Table of elastic constant C12, Young's modulus and mean nearest-neighbour distance for crystals that contain bromine

The table below gives the elastic constant C12, Young's modulus and mean nearest-neighbour distance of 12 crystals that contain bromine, all calculated with WC in SIESTA. Calculations of this kind do not show whether all of these crystals can be made, and some exist only on paper.

| crystal | structure | C12 (GPa) | Young's modulus (GPa) | mean nearest-neighbour distance (Å) |
|---|---|---|---|---|
| SrCaPBr | P4/mmm | 32.70 | 69.8 | 2.93 |
| Sr2AsBr | R-3m | 19.60 | 48.5 | 3.11 |
| Cs2AgAsBr6 | Fm-3m | 17.55 | 33.1 | 2.91 |
| Cs2InAgBr6 | Fm-3m | 18.03 | 30.6 | 2.95 |
| Cs2BrCl | Heusler | 11.92 | 30.6 | 3.59 |
| Cs2AgBiBr6 | Fm-3m | 15.52 | 26.7 | 3.01 |
| CsBr | CsCl type | 8.63 | 26.5 | 3.66 |
| CsPbBr2Cl | P4/mmm | 6.28 | 25.3 | 3.12 |
| Cs2AuBiBr6 | P4/mmm | 11.85 | 25.1 | 3.00 |
| Tl2BrCl | R-3m | 15.46 | 21.9 | 3.20 |
| Cs2IBr | Heusler | 7.88 | 19.1 | 3.78 |
| In2BrCl | R-3m | 16.65 | 16.4 | 3.17 |

The elastic constant C12 ranges from 6.28 GPa for CsPbBr2Cl to 32.70 GPa for SrCaPBr. A larger mean nearest-neighbour distance generally goes with a lower elastic constant C12 in this table, with some exceptions. The tendency does not hold for In2BrCl and Cs2AuBiBr6. With a mean nearest-neighbour distance of 3.17 Å, In2BrCl exceeds Cs2AuBiBr6 (3.00 Å), while its elastic constant C12 of 16.65 GPa is higher than the 11.85 GPa of Cs2AuBiBr6. Among the entries, 8 crystals contain caesium. Their mean elastic constant C12 is 12.21 GPa, while that of the others is 21.10 GPa.